Log entry: formation energy, minimum optical phonon frequency and bulk modulus of crystals that contain phosphorus

The table below lists formation energy, minimum optical phonon frequency and bulk modulus for 17 crystals that contain phosphorus, all calculated with PBE in Quantum ESPRESSO 7.5.

```
crystal               formation energy (eV/atom)  min. optical phonon at Γ (cm⁻¹)  bulk modulus (GPa)
Cd4PTe2Br (Pmm2)                         −0.4057                            24.48                  26
Na2InAgP2 (P-4m2)                        −0.2487                            38.25                  42
Ga3BiP2 (I-4m2)                          −0.1793                            41.74                  57
CaGa2P2 (P6_3/mmc)                       −0.6990                            56.42                  64
GaIn2As2P (I-4m2)                        −0.2621                            57.48                  53
AlGa2P3 (P3m1)                           −0.4966                            74.34                  79
ScAlP2 (P3m1)                            −0.7515                            74.68                  69
Nb2AsP (Cm)                              −0.8557                           138.20                 176
LiHgP (half-Heusler)                     −0.2923                           140.96                  52
Nb2AsP3 (Cm)                             −0.6702                           151.39                 145
GaB3P4 (P-43m)                           −0.2049                           181.85                 131
LiBeP (P4/nmm)                           −0.6033                           194.52                  63
BP (wurtzite)                            −0.4172                           215.70                 162
Al4PN3 (P-43m)                           −0.9287                           238.53                 148
ZrCoP (half-Heusler)                     −0.9681                           254.59                 167
B4PN3 (Cm)                               −0.5779                           312.62                 277
B4PN3 (P-43m)                            −0.5301                           481.34                 276
```

Of all crystals in the table, B4PN3 (Cm) has the highest bulk modulus (277 GPa) and Cd4PTe2Br the lowest bulk modulus (26 GPa). Minimum optical phonon frequency and bulk modulus tend to go up together here: where the minimum optical phonon frequency is higher, the bulk modulus is mostly higher as well. Not every pair follows it. For LiHgP the minimum optical phonon frequency is 140.96 cm⁻¹ and for CaGa2P2 it is 56.42 cm⁻¹, but the bulk modulus of LiHgP (52 GPa) is lower than that of CaGa2P2 (64 GPa). LiBeP and Nb2AsP are another exception: LiBeP has the higher minimum optical phonon frequency (194.52 cm⁻¹ against 138.20 cm⁻¹), yet its bulk modulus is lower than that of Nb2AsP (63 GPa against 176 GPa). For Nb2AsP and LiHgP the minimum optical phonon frequency is close, 138.20 cm⁻¹ against 140.96 cm⁻¹. The bulk modulus is not: 176 GPa against 52 GPa. Splitting the table: the 3 crystals that contain nitrogen average 234 GPa in bulk modulus, the rest 92 GPa.

Calculations of this kind don't show whether all of these crystals can be made, and some exist only on paper.